Computed values for crystals that contain phosphorus: minimum direct gaps

The minimum direct gaps of 10 crystals that contain phosphorus are shown below. They were computed with the unnamed plane-wave code at the r2SCAN0 level. The crystal structures had been relaxed with PBE before these calculations. The mean atomic mass is not a calculated result. It follows from the chemical formula.

<table>
<tr><th>crystal</th><th>structure</th><th>minimum direct gap (eV)</th><th>mean atomic mass (u)</th></tr>
<tr><td>InTlP2</td><td>R3m</td><td>0.8</td><td>95.29</td></tr>
<tr><td>In4SbAsP2</td><td>R3m</td><td>0.5</td><td>89.74</td></tr>
<tr><td>GaInSbP</td><td>R3m</td><td>1.3</td><td>84.32</td></tr>
<tr><td>AlInSbP</td><td>R3m</td><td>1.5</td><td>73.63</td></tr>
<tr><td>InBSbP</td><td>R3m</td><td>1.9</td><td>69.59</td></tr>
<tr><td>Ga4SbAsP2</td><td>R3m</td><td>1.0</td><td>67.19</td></tr>
<tr><td>Al4SbAsP2</td><td>R3m</td><td>2.2</td><td>45.82</td></tr>
<tr><td>CoP2</td><td>P2_1/c</td><td>1.7</td><td>40.29</td></tr>
<tr><td>Ga2P3H3O9</td><td>P6_3/m</td><td>8.4</td><td>22.32</td></tr>
<tr><td>Sc2P3H3O9</td><td>P6_3/m</td><td>7.9</td><td>19.40</td></tr>
</table>

The mean atomic mass and the minimum direct gap tend to move in opposite directions. A higher mean atomic mass usually goes with a smaller minimum direct gap. The tendency does not hold for AlInSbP and Ga4SbAsP2. The mean atomic mass of AlInSbP is higher: 73.63 u against 67.19 u. But its minimum direct gap is larger: 1.5 eV against 1.0 eV.